# Calculated maximum atomic spin moment and density of states near the Fermi level of films that contain nickel

The following table holds 16 films that contain nickel. For each of them the maximum atomic spin moment and density of states near the Fermi level were calculated with LDA, and the program used was FLEUR MaX-R8.1. Before these calculations, the structures were relaxed with a different method, PBEsol.

| crystal | crystal structure | film | max. spin moment of an atom (μB) | DOS within 0.2 eV of the Fermi level (states/eV per atom) |
|---|---|---|---|---|
| Ni2AuPt(110) | – | 8 Å, Au at the surface | 0.6 | 1.579 |
| Ni4AuPt(110) | – | 8 Å, Au at the surface | 0.7 | 1.691 |
| NiPt(110) | – | 8 Å, Pt at the surface | 0.7 | 1.769 |
| Ni3Au2(0001) | – | 10 Å, Au at the surface | 0.7 | 1.333 |
| NiPt2(0001) | CdI2 type | 19.4 Å | 0.9 | 1.684 |
| VNi2RuSi4(110) | – | 8 Å, V at the surface | 1.1 | 0.594 |
| Co2Ni3(0001) | – | 10 Å, Co at the surface | 1.7 | 1.406 |
| CoNiPt(0001) | – | 12 Å, Pt at the surface | 1.8 | 1.164 |
| CoNi3(0001) | P6_3/mmc | 4.0 Å | 1.8 | 1.570 |
| CoNi(110) | P4/mmm | 6.9 Å | 1.8 | 1.380 |
| Fe3Ni2(001) | – | 13 Å, Ni at the surface | 2.4 | 1.152 |
| Fe3NiPt(001) | – | 13 Å, Pt at the surface | 2.5 | 1.161 |
| Fe3Ni5Pt2(101) | – | 10 Å, Pt at the surface | 2.6 | 0.944 |
| FeNi(10-10) | R-3m | 5.7 Å | 2.7 | 1.215 |
| Fe2CoNi(110) | P4/mmm | 8.1 Å | 2.8 | 0.942 |
| FeNi3(111) | Cu3Au type | 6.0 Å | 2.8 | 1.053 |

On the whole, the density of states near the Fermi level is lower where the maximum atomic spin moment is larger, although this is a tendency and not a strict rule. FeNi(10-10) and VNi2RuSi4(110) go against this. Although FeNi(10-10) has the larger maximum atomic spin moment of the two (2.7 μB and 1.1 μB), its density of states near the Fermi level of 1.215 states/eV per atom is higher than the 0.594 states/eV per atom of VNi2RuSi4(110).

The density of states near the Fermi level is highest for NiPt(110), at 1.769 states/eV per atom, and lowest for VNi2RuSi4(110), at 0.594 states/eV per atom. The mean density of states near the Fermi level is 1.078 states/eV per atom for the 6 crystals that contain iron and 1.417 states/eV per atom for all the others.